# Maximum atomic spin moment, density, formation energy and volume per atom calculated for crystals that contain zinc

We consider 10 crystals that contain zinc. Their maximum atomic spin moment, density, formation energy and volume per atom were calculated at the LDA level with the unnamed plane-wave code and are listed in the table. It is known that LDA usually gives slightly too small volumes and, as a result, slightly too high densities.

| crystal | structure | max. spin moment of an atom (μB) | density (g/cm³) | formation energy (eV/atom) | volume per atom (Å³) |
|---|---|---|---|---|---|
| Zn3CuO4 | C2/m | 0.49 | 7.13 | -1.3026 | 9.426 |
| MnZn6O8 | Fm-3m | 2.38 | 6.52 | -1.6432 | 9.771 |
| MnZn3S4 | Pm-3m | 3.70 | 5.17 | -0.5661 | 15.216 |
| Sr3ZnFe2O6 | P4/mmm | 2.22 | 5.95 | -2.2392 | 12.460 |
| Mn6ZnGeC2 | P4/mmm | 1.36 | 7.92 | -0.0773 | 10.305 |
| MnZnS2 | P4/mmm | 3.51 | 5.15 | -0.4984 | 14.870 |
| MnZnTe2 | R3m | 4.03 | 5.61 | -0.0009 | 27.772 |
| MnZnNiRh | Pmmm | 3.29 | 9.72 | -0.1247 | 12.039 |
| Mn3ZnS4 | Pm-3m | 3.39 | 5.15 | -0.4385 | 14.435 |
| ZnFeTe2 | R3m | 2.55 | 6.16 | 0.0698 | 25.382 |

Of all entries, MnZnTe2 shows the largest maximum atomic spin moment and Zn3CuO4 the smallest, at 4.03 μB and 0.49 μB respectively. The volume per atom and the maximum atomic spin moment broadly rise together: a larger volume per atom usually goes with a larger maximum atomic spin moment.

An example that departs from the trend is ZnFeTe2. Its volume per atom of 25.382 Å³ lies above the 14.870 Å³ of MnZnS2, yet its maximum atomic spin moment is smaller: 2.55 μB against 3.51 μB. The 3 crystals that contain oxygen have a mean maximum atomic spin moment of 1.70 μB, the others one of 3.12 μB.